We compute the density, minimum optical phonon frequency and maximum zone-centre phonon frequency without LO shift of 10 crystals of three elements with SevenNet-l3i5, using SevenNet, and collect the results in the table below. We derive the mean atomic mass from each formula, independently of the calculations.

```
crystal,density (g/cm³),min. optical phonon at Γ (cm⁻¹),mean atomic mass (u),"max. phonon at Γ, no LO shift (cm⁻¹)"
KZnF3 (cubic perovskite),3.8,113,32,388.5
Zr4TiO10 (Immm),5.8,-211,38,643.6
HfSi2C3 (P3m1),5.8,71,45,914.7
WSnO5 (I4mm),4.7,-134,55,964.0
Nb6PbS16 (Amm2),4.0,-91,56,442.1
CoPd3Si4 (P4mm),7.4,68,61,402.9
Zr6AlSb (C2/m),6.6,73,87,242.2
CoWSi (half-Heusler),10.5,223,90,389.8
CaAu2Si2 (I4/mmm),8.4,42,98,436.0
NiPt4Ge5 (P3m1),11.4,11,120,231.2
```

- A higher mean atomic mass mostly goes with a higher density in this set.
- Compared with Zr4TiO10, Nb6PbS16 has a higher mean atomic mass (56 u against 38 u), yet a lower density (4.0 g/cm³ against 5.8 g/cm³), contrary to the trend.
- The lower density of Nb6PbS16 compared with Zr4TiO10, despite its heavier atoms, follows from the room those atoms take up: the volume per atom is 23.2 Å³ for Nb6PbS16 and 11.0 Å³ for Zr4TiO10. Density is mean atomic mass over volume per atom.
- Of all entries, NiPt4Ge5 shows the highest density, at 11.4 g/cm³, while KZnF3 shows the lowest density, at 3.8 g/cm³.

We list imaginary phonon frequencies as negative numbers. Any negative entry therefore indicates that the structure is unstable in the form given.